# Calculated ionisation energy, surface energy, band gap and electron affinity for films that contain cadmium

Using PBE in SIESTA 5.4.2, we computed the ionisation energy, surface energy, band gap and electron affinity of 12 films that contain cadmium. The table summarizes these results.

```
crystal            crystal structure    film  ionisation energy (eV)  surface energy (J/m²)  band gap (eV)  electron affinity (eV)
MgCd4Te5(100)                   Imm2   7.0 Å                     5.4                   0.28            1.8                    3.56
MgZnCd2Te4(010)                   Cm  11.5 Å                     5.3                   0.28            1.7                    3.57
Mg2Cd3Te4Se(010)                  Cm   9.2 Å                     5.6                   0.28            2.0                    3.63
Cd5Se2S3(11-20)                  R3m   6.4 Å                     5.7                   0.40            1.8                    3.86
CdS(11-20)                  wurtzite   6.3 Å                     6.0                   0.40            2.2                    3.78
Be3CdTe2S2(11-20)                R3m   5.9 Å                     5.5                   0.40            1.4                    4.08
Cd4HgS5(100)                   I-4m2   6.3 Å                     5.6                   0.42            1.7                    3.96
CdF2(111)                   fluorite  15.9 Å                     8.0                   0.47            3.0                    4.99
Cd2SeS(11-20)                   R-3m   7.9 Å                     5.1                   0.52            0.3                    4.74
ZnCdO2(010)                   Pmc2_1  12.1 Å                     5.3                   0.89            0.6                    4.71
Mg2ZnCdO4(010)                  Amm2  12.0 Å                     5.3                   0.99            1.1                    4.27
MgZnCdO3(11-20)                 P3m1   7.8 Å                     5.5                   1.79            1.0                    4.43
```

We observe a positive trend between the band gap and the ionisation energy. Exceptions may occur. MgZnCd2Te4(010) and MgZnCdO3(11-20) run against this trend. MgZnCd2Te4(010) has the larger band gap (1.7 eV against 1.0 eV). Yet its ionisation energy is lower (5.3 eV against 5.5 eV). At 8.0 eV, CdF2(111) shows the highest ionisation energy of the set. Cd2SeS(11-20) shows the lowest, with 5.1 eV.